We calculated the Young's modulus, Debye temperature, volume per atom and longitudinal speed of sound for 11 crystals that contain calcium and collected the results in the table below. The method was PBEsol, and the program was the unnamed code.

```
crystal,Young's modulus (GPa),elastic Debye temperature (K),volume per atom (Å³),longitudinal speed of sound (km/s)
SrCa (Pmma),21,177,46.3,3.363
CaMg5Se6 (Cm),32,212,27.4,4.332
SrCa7 (P-6m2),24,219,42.1,4.060
CaCdSn2P4 (I-4),43,221,26.8,4.396
CaPbH4 (Pmn2_1),46,255,12.4,3.363
CaLa2Se4 (I-42d),89,274,25.3,4.310
CaTeO4 (Cmcm),55,298,15.2,4.257
CaGaAsO (P6_3mc),96,363,18.6,5.128
SrCaTa2O6 (P4/mmm),190,436,12.8,6.227
Ca6SiGeO2 (P4/mmm),126,504,20.3,6.674
CaMgO4 (P2_1/c),113,544,11.0,7.247
```

The Young's modulus and the Debye temperature tended to move together. Crystals whose Young's modulus was higher mostly had a Debye temperature that was higher. The trend breaks for SrCaTa2O6 and CaMgO4. Although the Young's modulus of SrCaTa2O6 is higher (190 GPa, compared with 113 GPa for CaMgO4), the Debye temperature of SrCaTa2O6 is lower (436 K, compared with 544 K).